Below, 8 crystals of space group I4/mcm are listed together with their volume per atom, density and formation energy, which were obtained from PBEsol calculations in VASP. Unlike the other columns, the mean atomic mass follows directly from the formula.

\begin{tabular}{lrrrr}
\hline
crystal & volume per atom (Å³) & density (g/cm³) & mean atomic mass (u) & formation energy (eV/atom) \\
\hline
La3In4Cl & 27.05 & 6.99 & 113.9 & -0.92 \\
La5Si3 & 26.60 & 6.08 & 97.4 & -0.64 \\
ZnPbS2 & 20.26 & 6.90 & 84.2 & -0.53 \\
Pd3Ge & 14.55 & 11.18 & 98.0 & -0.47 \\
TiSi2 & 15.66 & 3.68 & 34.7 & -0.11 \\
CuPt2 & 14.05 & 17.88 & 151.2 & 0.10 \\
Co2Ni & 10.99 & 8.90 & 58.9 & 0.25 \\
Co2Pd & 13.13 & 9.45 & 74.8 & 0.48 \\
\hline
\end{tabular}

For Co2Pd a formation energy of 0.48 eV/atom was obtained, the highest in the set, and for La3In4Cl one of -0.92 eV/atom, the lowest. A tendency is seen for the formation energy to fall as the volume per atom rises: a larger volume per atom mostly goes with a lower formation energy. One exception is given by TiSi2, whose volume per atom (15.66 Å³) is larger than that of Pd3Ge (14.55 Å³) while its formation energy (-0.11 eV/atom) is higher than that of Pd3Ge (-0.47 eV/atom).